Computed lattice parameter a and density, crystals of space group P3m1 that contain selenium

This table holds the lattice parameter a and density of 10 crystals of space group P3m1 that contain selenium, calculated with revPBE+D3(BJ) in CP2K. The mean atomic mass needs no calculation beyond the formula itself.

| crystal | a (Å) | mean atomic mass (u) | density (g/cm³) |
|---|---|---|---|
| AuBiSe2 | 4.2375 | 141 | 8.520 |
| CdPbTeSe | 4.3378 | 132 | 6.137 |
| CdHgTeSe | 4.4580 | 130 | 6.846 |
| ZnCd3Hg2Se5S | 4.2201 | 103 | 6.284 |
| In2Se3 | 4.1703 | 93 | 5.292 |
| Zn2Hg2SeS3 | 3.9711 | 88 | 6.387 |
| Cd2SeS | 4.2302 | 84 | 5.196 |
| Zn2SeS | 3.8749 | 60 | 4.833 |
| Zn5CdSeS5 | 3.8590 | 57 | 4.556 |
| LiBSe2 | 3.5357 | 44 | 4.219 |

- Of all entries, AuBiSe2 comes out with the highest density (8.520 g/cm³). The lowest density is that of LiBSe2, at 4.219 g/cm³.
- As a rule in this table, a higher mean atomic mass goes together with a higher density.
- An exception is CdPbTeSe: its mean atomic mass is higher than that of Zn2Hg2SeS3 (132 u against 88 u), yet its density is lower (6.137 g/cm³ against 6.387 g/cm³).
- Why CdPbTeSe is less dense than Zn2Hg2SeS3 despite its heavier atoms: each atom takes up more room (35.592 Å³ against 22.978 Å³). As density is mean atomic mass over volume per atom, this is the whole explanation.